### Current results on minimum direct gap, electron affinity and ionisation energy for films that contain bromine

In this round I calculated minimum direct gap, electron affinity and ionisation energy for 7 films that contain bromine using VASP 6.6.1 with SCAN, and I list the values here. All structures were relaxed beforehand with PBEsol, and I kept them fixed for the calculations reported here.

| crystal | crystal structure | film | minimum direct gap (eV) | electron affinity (eV) | ionisation energy (eV) |
|---|---|---|---|---|---|
| Ca2BrN(11-20) | R-3m | 7.3 Å | 1.576 | 1.54 | 3.1 |
| Ca2SbBr(11-20) | P-6m2 | 5.3 Å | 1.882 | 2.56 | 4.4 |
| BaBiBrO2(100) | I4mm | 8.1 Å | 2.284 | 2.77 | 5.0 |
| CsBr(110) | CsCl type | 12.0 Å | 4.718 | 0.75 | 5.5 |
| RbBr(001) | rock salt | 10.2 Å | 4.979 | 1.14 | 6.1 |
| LiAlBr4(100) | Cmmm | 16.8 Å | 1.194 | 5.19 | 6.4 |
| LiBr(001) | rock salt | 8.1 Å | 5.839 | 1.14 | 6.9 |

LiBr(001) comes out with the largest minimum direct gap in the table, 5.839 eV, while the smallest minimum direct gap, 1.194 eV, belongs to LiAlBr4(100). As far as I can see, the minimum direct gap tends to run against the electron affinity: where the electron affinity is larger, the minimum direct gap is usually smaller. The trend fails for BaBiBrO2(100) and Ca2BrN(11-20). BaBiBrO2(100) leads in electron affinity, 2.77 eV to 1.54 eV, and yet its minimum direct gap of 2.284 eV is larger than the 1.576 eV of Ca2BrN(11-20).